Crystals that contain molybdenum compared by maximum atomic spin moment and volume per atom

For 7 crystals that contain molybdenum, the maximum atomic spin moment and volume per atom were calculated with r2SCAN, using VASP. The results are collected in the table that follows. The mean atomic mass is included for reference. It depends only on the formula and not on any calculation.

```
crystal             structure  max. spin moment of an atom (μB)  mean atomic mass (u)  volume per atom (Å³)
Ti2Cu5AgMo2              P4mm                              0.34                  71.3                 14.08
Mo3PbO8                  Immm                              1.51                  51.9                 12.55
Zr3MoO8                  C222                              1.67                  41.5                 13.98
HfTi2MoO8                Pmmm                              1.68                  41.5                 11.24
Zr3V2MoSi3               Amm2                              1.71                  61.8                 16.74
CsMoF3       cubic perovskite                              3.45                  57.2                 18.25
CsFeMo2O8               P-3m1                              4.15                  42.4                 18.87
```

Among these crystals, CsFeMo2O8 has the largest volume per atom, at 18.87 Å³, and HfTi2MoO8 the smallest, at 11.24 Å³. As a rule, though not without exceptions, the maximum atomic spin moment rises with the volume per atom. One departure from the rule concerns Ti2Cu5AgMo2 and HfTi2MoO8. Although Ti2Cu5AgMo2 has the larger volume per atom (14.08 Å³, compared with 11.24 Å³), its maximum atomic spin moment of 0.34 μB is smaller than the 1.68 μB of HfTi2MoO8.